The table lists the electron affinity and band gap of 10 films with (11-20) faces, calculated with WC in SIESTA. The structures were not relaxed with the method used here but with PBE.

| crystal | crystal structure | film | electron affinity (eV) | band gap (eV) |
|---|---|---|---|---|
| Ba2ScTaS6(11-20) | R-3 | 10.6 Å | 4.925 | 0.8 |
| AgBiAsI(11-20) | P3m1 | 8.5 Å | 4.617 | 0.6 |
| GaBP2(11-20) | P3m1 | 7.1 Å | 4.198 | 0.9 |
| AlBSbAs(11-20) | R3m | 3.9 Å | 3.939 | 1.2 |
| MgCd2Te2Se(11-20) | P3m1 | 9.1 Å | 3.804 | 1.8 |
| Mg3HgSeS3(11-20) | P3m1 | 10.3 Å | 3.723 | 2.0 |
| CaBe2CS(11-20) | P3m1 | 3.4 Å | 1.196 | 1.6 |
| Ca2ClF3(11-20) | R3m | 5.9 Å | 0.806 | 5.4 |
| La2LuYO6(11-20) | P3m1 | 5.7 Å | 0.709 | 3.0 |
| LaYO3(11-20) | P3m1 | 5.7 Å | 0.595 | 3.1 |

A larger electron affinity mostly goes with a smaller band gap in this table. An exception appears when Ba2ScTaS6(11-20) is compared with AgBiAsI(11-20). With an electron affinity of 4.925 eV against 4.617 eV, Ba2ScTaS6(11-20) has the larger electron affinity, while its band gap (0.8 eV) is larger than that of AgBiAsI(11-20) (0.6 eV). Ba2ScTaS6(11-20) has the largest electron affinity in the set, 4.925 eV, while LaYO3(11-20) has the smallest electron affinity, 0.595 eV.